Crystals of space group P4/mmm: net spin moment per atom, maximum atomic orbital moment and density of states near the Fermi level

Listed are 10 crystals of space group P4/mmm together with their net spin moment per atom, maximum atomic orbital moment and density of states near the Fermi level. The numbers come from calculations with PBEsol+SOC, run in VASP. Structures were relaxed with PBEsol first, and the properties were then calculated on those fixed structures with a different method.

| crystal | net moment per atom (μB) | max. orbital moment of an atom (μB) | DOS within 0.2 eV of the Fermi level (states/eV per atom) |
|---|---|---|---|
| DyGa5Co | 0.64 | 2.49 | 1.02 |
| Co2NiPt | 1.13 | 0.09 | 1.05 |
| Co2NiIr | 1.00 | 0.09 | 1.28 |
| CoPt | 1.08 | 0.09 | 1.16 |
| FePt | 1.59 | 0.06 | 0.68 |
| FeCu | 1.25 | 0.05 | 0.99 |
| FeNi | 1.57 | 0.05 | 0.64 |
| Sc2AlCo | 0.13 | 0.04 | 0.53 |
| Co2AuSn | 0.30 | 0.03 | 0.82 |
| MnAl2 | 0.41 | 0.02 | 0.55 |

At 2.49 μB, DyGa5Co tops the table in maximum atomic orbital moment, while MnAl2 sits at the bottom with 0.02 μB. Crystals with a higher density of states near the Fermi level tend to have a larger maximum atomic orbital moment as well, though the trend has exceptions.

The trend does not hold for Co2NiIr compared with DyGa5Co. Although Co2NiIr has the higher density of states near the Fermi level, 1.28 states/eV per atom against 1.02 states/eV per atom, its maximum atomic orbital moment of 0.09 μB is smaller than the 2.49 μB of DyGa5Co. A further case is Co2AuSn compared with FeNi: Co2AuSn has a higher density of states near the Fermi level, 0.82 states/eV per atom against 0.64 states/eV per atom, but a maximum atomic orbital moment that is smaller, 0.03 μB against 0.05 μB.